We calculated the density and volume per atom of 8 crystals of space group P4/mmm with PBE, using the unnamed plane-wave code, and list them in the following table. Mean atomic masses follow directly from the formulas and are not calculation results.

```
crystal    mean atomic mass (u)  density (g/cm³)  volume per atom (Å³)
W2Ge3                     117.1              8.1                 23.87
LaAs                      106.9              6.9                 25.79
Ta3B2N                     96.4             12.1                 13.24
Ga3InAs2                   79.0              3.8                 34.09
Zn2Sb3O2                   75.4              5.3                 23.53
Al5Ni3Pt2                  70.1              8.8                 13.18
LaSiO                      61.0              4.6                 22.17
PtB10                      27.6              5.5                  8.39
```

PtB10 sits at the bottom of the volume per atom range with 8.39 Å³, and Ga3InAs2 at the top with 34.09 Å³. Crystals with a larger volume per atom tend to have a higher mean atomic mass as well. Ga3InAs2 runs against this trend: its volume per atom is larger than that of W2Ge3 (34.09 Å³ against 23.87 Å³), yet its mean atomic mass is lower (79.0 u against 117.1 u).